**Results for crystals of space group Pm-3m: densities of states near the Fermi level**

For 7 crystals of space group Pm-3m I calculated the densities of states near the Fermi level with WC, using GPAW, and the following table sets out the results. I should add that the structures themselves were relaxed earlier with PBEsol, not with the method used for these values. The mean atomic mass in the table is not a result of the calculations. It follows directly from the formula.

| crystal | DOS within 0.2 eV of the Fermi level (states/eV per atom) | mean atomic mass (u) |
|---|---|---|
| Fe4N | 1.091 | 47.48 |
| Co4N | 1.329 | 49.95 |
| Ga3InN4 | 0.075 | 47.50 |
| Ti3InN4 | 0.464 | 39.31 |
| Hf3TiN4 | 0.373 | 79.92 |
| Zr3TiN4 | 0.387 | 47.20 |
| TiCr3N4 | 0.736 | 32.49 |

I find the highest density of states near the Fermi level for Co4N, at 1.329 states/eV per atom, and the lowest for Ga3InN4, at 0.075 states/eV per atom. Knowing the mean atomic mass of a crystal in this table tells us little about its density of states near the Fermi level.